The outward shift of the neighbours, density of states near the Fermi level and defect formation energy in this table came from PBEsol calculations run in the unnamed code, one for each of the 11 point defects in crystals that contain scandium.

| crystal | crystal structure | defect | mean outward shift of neighbours (Å) | DOS within 0.4 eV of the Fermi level (states/eV per atom) | defect formation energy (eV) |
|---|---|---|---|---|---|
| ScNi2 | cubic Laves | Sc-on-Ni antisite, cell of 24 atoms | 0.034 | 0.77 | 3.0 |
| ScCu2N2Cl | P-6m2 | Cl vacancy, cell of 23 atoms | 0.192 | 0.76 | 1.2 |
| ScC | rock salt | Sc vacancy, cell of 53 atoms | 0.139 | 0.70 | 7.9 |
| Sc2Al3Pd3 | P-4m2 | Al-on-Sc antisite (next to 4 Al and 8 Pd), cell of 32 atoms | -0.061 | 0.65 | 0.3 |
| Sc7Cl10 | C2/m | Sc vacancy (site 3 of 4), cell of 50 atoms | -0.229 | 0.58 | -2.8 |
| LaScPd6 | P4/mmm | Sc-on-La antisite, cell of 32 atoms | -0.074 | 0.58 | -0.2 |
| ScAl2 | cubic Laves | Al-on-Sc antisite, cell of 24 atoms | 0.008 | 0.52 | 2.5 |
| Sc4Ir7Si6 | Im-3m | Si vacancy, cell of 33 atoms | 0.027 | 0.52 | 3.9 |
| ScAl3 | Cu3Au type | Sc vacancy, cell of 31 atoms | -0.065 | 0.35 | 2.6 |
| ScAs | rock salt | Sc-on-As antisite, cell of 32 atoms | 0.175 | 0.34 | 7.5 |
| ThSc3As4 | Pm-3m | Sc-on-Th antisite, cell of 32 atoms | -0.099 | 0.26 | -0.9 |

For outward shift of the neighbours, the range ran from -0.229 Å for the Sc vacancy in Sc7Cl10 up to 0.192 Å for the Cl vacancy in ScCu2N2Cl. There was a rough trend: a higher defect formation energy tended to come with a larger outward shift of the neighbours. Take the Si vacancy in Sc4Ir7Si6 and the Cl vacancy in ScCu2N2Cl. The Si vacancy in Sc4Ir7Si6 had a higher defect formation energy (3.9 eV vs. 1.2 eV) but a smaller outward shift of the neighbours (0.027 Å vs. 0.192 Å), which went against the trend.